## Crystals that contain tantalum: density and mean nearest-neighbour distance

Below are 13 crystals that contain tantalum with their density and mean nearest-neighbour distance. The values come from calculations with r2SCAN, run in the unnamed plane-wave code. The column for mean atomic mass follows directly from each formula.

```
crystal            density (g/cm³)  mean nearest-neighbour distance (Å)  mean atomic mass (u)
TaNb3P4 (Pmm2)                 7.6                               2.5388                  72.9
TiTaNb2O8 (Cm)                 5.7                               1.9129                  45.2
Hf3TaC4 (P4/mmm)              13.1                               2.2686                  95.6
KBaTa2O6 (Fm-3m)               8.0                               2.1885                  63.4
TaMoC2 (P-3m1)                11.3                               2.2298                  75.2
HfTaV4N6 (P3m1)                9.5                               2.1023                  53.9
TaNb2AsO10 (Amm2)              4.5                               1.8056                  43.0
ScTaS2 (P-6m2)                 6.0                               2.5016                  72.5
TaMo (P4/mmm)                 13.7                               2.7738                 138.4
KTaO3 (Amm2)                   7.0                               2.1391                  53.6
HfTa3O8 (P4/mmm)              11.3                               2.1419                  70.8
MgZrTa2O8 (P2)                 7.2                               1.9531                  50.5
Ta2CN (P4/mmm)                14.8                               2.2139                  97.0
```

Crystals with a higher mean atomic mass mostly have a larger mean nearest-neighbour distance. Ta2CN is an exception. Its mean atomic mass is higher than that of TaNb3P4 (97.0 u against 72.9 u). But its mean nearest-neighbour distance is smaller: 2.2139 Å against 2.5388 Å. The mean nearest-neighbour distance is largest for TaMo (2.7738 Å) and smallest for TaNb2AsO10 (1.8056 Å).